## Calculated ionisation energy, band gap and electron affinity of films with (010) faces

The table below lists the ionisation energy, band gap and electron affinity of 10 films with (010) faces, as calculated with PBEsol in Quantum ESPRESSO.

\begin{tabular}{lrrrrr}
\hline
crystal & crystal structure & film & ionisation energy (eV) & band gap (eV) & electron affinity (eV) \\
\hline
ZnCd3Se3S(010) & Cm & 10.4 Å & 5.8 & 1.5 & 4.25 \\
Al3GaIn2As3P3(010) & Cm & 12.1 Å & 5.3 & 1.1 & 4.20 \\
Si3Sn(010) & Fmm2 & 4.8 Å, H-capped & 5.0 & 1.0 & 3.99 \\
LiAuTe4(010) & P2/c & 8.8 Å & 4.3 & 0.6 & 3.66 \\
ZnCdHgTe3(010) & Imm2 & 4.5 Å & 5.1 & 1.5 & 3.61 \\
Pb6SeS5(010) & C2/m & 12.6 Å & 4.5 & 0.9 & 3.58 \\
Li2TiO3(010) & Immm & 7.9 Å & 6.1 & 3.2 & 2.90 \\
SrCl2(010) & Pnnm & 16.6 Å & 7.5 & 5.0 & 2.53 \\
ZrHfO4(010) & Pmmn & 3.6 Å & 6.1 & 3.7 & 2.47 \\
LiLa2TaO6(010) & P2\_1/c & 8.6 Å & 5.5 & 3.4 & 2.06 \\
\hline
\end{tabular}

In this set, the electron affinity is largest for ZnCd3Se3S(010) and smallest for LiLa2TaO6(010), with values of 4.25 eV and 2.06 eV. Crystals with a larger band gap mostly have a smaller electron affinity. An exception is found in ZnCd3Se3S(010) and Pb6SeS5(010): ZnCd3Se3S(010) has the larger band gap of the two (1.5 eV against 0.9 eV), yet its electron affinity is larger than that of Pb6SeS5(010) (4.25 eV against 3.58 eV). The tendency is also not followed by Al3GaIn2As3P3(010) and LiAuTe4(010). For Al3GaIn2As3P3(010), the band gap (1.1 eV) is larger than for LiAuTe4(010) (0.6 eV), but the electron affinity (4.20 eV) is larger than for LiAuTe4(010) (3.66 eV). For the 3 crystals that contain oxygen, the mean electron affinity is 2.48 eV. For the remaining crystals it is 3.69 eV.